Below are the mean nearest-neighbour distance, density and density of states near the Fermi level of 9 crystals that contain copper. They were calculated, not measured. The method was PBEsol, and the program was VASP 6.6.1. The mean atomic mass depends only on the formula. It is not an output of the calculations.

\begin{tabular}{lrrrrr}
\hline
crystal & structure & mean nearest-neighbour distance (Å) & density (g/cm³) & mean atomic mass (u) & DOS within 0.2 eV of the Fermi level (states/eV per atom) \\
\hline
CdCu3S4 & P3m1 & 2.2597 & 4.8 & 53.9 & 0.7 \\
Cu3AsSe4 & P-43m & 2.3775 & 5.7 & 72.7 & 0.4 \\
AlInCu & Fmmm & 2.6368 & 6.7 & 68.4 & 0.4 \\
Fe3Cu & Cmmm & 2.4478 & 8.7 & 57.8 & 1.1 \\
Zn2Cu5 & C2/m & 2.5265 & 8.9 & 64.1 & 0.3 \\
CoNiCu2 & I-4m2 & 2.4799 & 9.4 & 61.2 & 1.2 \\
LuCuSn & P6\_3mc & 2.7057 & 10.0 & 119.1 & 0.2 \\
Ni2Cu2Ru & I4/mmm & 2.4673 & 10.0 & 69.1 & 1.3 \\
CuHg3 & I4/mmm & 2.9973 & 14.4 & 166.3 & 0.3 \\
\hline
\end{tabular}

The density ranges from 4.8 g/cm³ for CdCu3S4 to 14.4 g/cm³ for CuHg3. Crystals with a higher density mostly have a larger mean nearest-neighbour distance as well. Compare Ni2Cu2Ru with AlInCu. Ni2Cu2Ru has the higher density of the two, 10.0 g/cm³ against 6.7 g/cm³. Its mean nearest-neighbour distance is still smaller, 2.4673 Å against 2.6368 Å. This pair is an exception.